Minimum direct gaps of crystals of space group I-4m2

What follows is a table of minimum direct gaps for 6 crystals of space group I-4m2, computed with G0W0@r2SCAN in VASP. The structures were not relaxed with the same method. That step had been done with HSE06 beforehand. Only the mean atomic mass is not a calculated value here. It is taken from the formula of each crystal.

```
crystal     mean atomic mass (u)  minimum direct gap (eV)
TiSnO4                      38.4                     4.55
Al2CuAsS2                   42.8                     1.73
Al2CuAsTe2                  74.6                     1.56
ZrTiO4                      33.8                     4.21
Al2CuAsSe2                  58.4                     1.54
HfTiO4                      48.4                     4.29
```

The minimum direct gap is largest for TiSnO4 (4.55 eV) and smallest for Al2CuAsSe2 (1.54 eV). The mean atomic mass and the minimum direct gap mostly move in opposite directions here, with a higher mean atomic mass usually meaning a smaller minimum direct gap.

An example that does not fit is TiSnO4, whose mean atomic mass of 38.4 u is higher than the 33.8 u of ZrTiO4, while its minimum direct gap, at 4.55 eV, is larger than the 4.21 eV of ZrTiO4. Take Al2CuAsS2 1.73 eV, Al2CuAsSe2 1.54 eV, Al2CuAsTe2 1.56 eV. Only one element is replaced each time, by the next one down the same group, yet the minimum direct gap goes up at some steps and down at others. The 3 crystals that contain oxygen have a mean minimum direct gap of 4.35 eV, the others one of 1.61 eV. These calculations say nothing about whether every one of these crystals can be synthesised, and some exist only on paper.